**Longitudinal speed of sound, maximum zone-centre phonon frequency without LO shift and elastic constant C11 for a set of crystals of space group P3m1 that contain tin**

This entry records calculated longitudinal speed of sound, maximum zone-centre phonon frequency without LO shift and elastic constant C11 for 15 crystals of space group P3m1 that contain tin. All values were obtained with MACE-MPA-0 as implemented in MACE.

```
crystal,longitudinal speed of sound (km/s),"max. phonon at Γ, no LO shift (cm⁻¹)",C11 (GPa)
AuPd3SnBi,3.0,131,128.26
InAuPdSn,3.2,168,89.93
NiAuSnBi,3.3,176,119.57
CuPdSnBi,3.2,188,97.15
CuPdSn2,3.6,198,101.72
Cu3Au3Sn5Sb,3.1,201,88.42
Si11Sn,7.1,423,136.44
EuSnN2,3.3,521,85.58
ZrHfSnO6,6.8,600,374.59
MgSnN2,6.2,631,201.41
Hf2Ge3SnO9,5.1,705,215.73
PtSi5SnC5,7.1,785,282.20
Si5GeSnC5,7.6,791,237.54
Si6GeSn2C7,6.9,823,262.71
Mg4SiSnO8,5.8,853,122.50
```

The highest elastic constant C11 in the table belongs to ZrHfSnO6, at 374.59 GPa. The lowest belongs to EuSnN2, at 85.58 GPa. Crystals with a higher longitudinal speed of sound tend to have a higher elastic constant C11 as well. Comparing EuSnN2 with AuPd3SnBi gives a counterexample. The longitudinal speed of sound is higher for EuSnN2 (3.3 km/s against 3.0 km/s), while the elastic constant C11 is lower (85.58 GPa against 128.26 GPa). Of the crystals in the table, 3 contain carbon. Their mean elastic constant C11 is 260.82 GPa, while that of the other crystals is 146.78 GPa.